## Calculated band gaps for crystals of space group P2/m that contain oxygen

Below are band gaps for 13 crystals of space group P2/m that contain oxygen. The values come from PBE calculations run in Quantum ESPRESSO. All crystals were relaxed with PBEsol first. The mean atomic mass is not a calculated result. It follows from the formula.

```
crystal     mean atomic mass (u)  band gap (eV)
Ti3SiO8                     25.0          1.546
ZrSiGe2O8                   32.7          1.676
SiGe2SnO8                   35.0          1.812
Nb2O5                       38.0          1.738
SiGeSn2O8                   38.8          1.527
HfSiGe2O8                   40.0          2.005
KYSO                        44.0          2.245
Nb3WO8                      49.2          0.000
SrZrNbPbO6                  57.5          0.000
ZrHfW2O8                    63.8          0.000
HfNbW2O8                    63.9          0.000
HfW2MoO8                    64.2          0.000
Ta3WO8                      71.2          0.000
```

Mean band gap: 0.000 eV for the 5 crystals that contain tungsten, 1.569 eV for the others. As a rule, where the band gap is larger, the mean atomic mass is lower. Against the trend, KYSO has a larger band gap than Ti3SiO8, 2.245 eV against 1.546 eV, and a mean atomic mass that is higher, 44.0 u against 25.0 u. Also against the tendency: HfSiGe2O8 has a larger band gap than ZrSiGe2O8 (2.005 eV and 1.676 eV), while its mean atomic mass is higher (40.0 u and 32.7 u).